For this report, 13 crystals that contain sulfur were studied. Their mean nearest-neighbour distance and Debye temperature, as calculated with MACE-MPA-0 in MACE, are shown in the table.

| crystal | mean nearest-neighbour distance (Å) | elastic Debye temperature (K) |
|---|---|---|
| Al2CS (P-4m2) | 2.07 | 628 |
| Mg3B2S6 (Pnnm) | 2.03 | 426 |
| ScAl2GaS6 (R3) | 2.41 | 419 |
| Hf2SN (Pmm2) | 2.41 | 374 |
| Al2NiS4 (C2/m) | 2.38 | 298 |
| Cu2ZnSnS4 (I-42m) | 2.34 | 292 |
| Li2CoSnS4 (I-42m) | 2.34 | 276 |
| Mn2BeSeS2 (P3m1) | 2.27 | 236 |
| Sn2Se3S (R-3m) | 2.69 | 217 |
| MgCd2SeS2 (P3m1) | 2.55 | 216 |
| LaLuTl2S4 (C2/m) | 2.84 | 201 |
| LiInS (P4/mmm) | 2.57 | 186 |
| In2SeS (Pmn2_1) | 2.59 | 162 |

When the crystals are compared, those with a higher Debye temperature usually show a smaller mean nearest-neighbour distance, though there may be exceptions. ScAl2GaS6 and Mn2BeSeS2 go against this tendency. ScAl2GaS6 has the higher Debye temperature of the two (419 K against 236 K), but its mean nearest-neighbour distance (2.41 Å) is larger than that of Mn2BeSeS2 (2.27 Å). Of the crystals in the table, LaLuTl2S4 has the largest mean nearest-neighbour distance, at 2.84 Å, and Mg3B2S6 has the smallest mean nearest-neighbour distance, at 2.03 Å. Calculations of this kind say nothing about whether all of these crystals can be made, and a few of them are known only on paper.